Consider the 10 films with (0001) faces in the table below, whose work function and mean nearest-neighbour distance have been obtained from PBEsol calculations run in VASP.

```
crystal          crystal structure                     film  work function (eV)  mean nearest-neighbour distance (Å)
Co(0001)                         –  10 Å, Co at the surface                5.10                               2.4010
VSi2(0001)                       –   10 Å, V at the surface                4.19                               2.4689
Ga2Pt2Ge(0001)                   –  10 Å, Ge at the surface                4.54                               2.5749
Te(0001)                    P3_221                    4.0 Å                4.18                               2.5968
MoPb2(0001)                 P6_422                    7.6 Å                3.82                               2.7627
Mg3Ag3Au2(0001)                  –   9 Å, Mg at the surface                4.24                               2.8435
Ag3Sn(0001)                      –   7 Å, Sn at the surface                4.55                               2.9316
Mg3Ag(0001)                      –  12 Å, Ag at the surface                3.95                               2.9428
Mg(0001)                       hcp                   10.3 Å                3.80                               3.1803
La(0001)                         –  12 Å, La at the surface                3.32                               3.5272
```

The work function ranges from 3.32 eV for La(0001) up to 5.10 eV for Co(0001). The work function and the mean nearest-neighbour distance tend to move in opposite directions: where the work function is larger, the mean nearest-neighbour distance is usually smaller.

One exception is Ag3Sn(0001) compared with VSi2(0001). Its work function of 4.55 eV exceeds the 4.19 eV of VSi2(0001), while its mean nearest-neighbour distance of 2.9316 Å is larger than the 2.4689 Å of VSi2(0001). The same kind of reversal occurs for Mg3Ag3Au2(0001) relative to Te(0001). Here Mg3Ag3Au2(0001) is the crystal with the larger work function, 4.24 eV as opposed to 4.18 eV, while its mean nearest-neighbour distance turns out to be larger than that of Te(0001) (2.8435 Å against 2.5968 Å).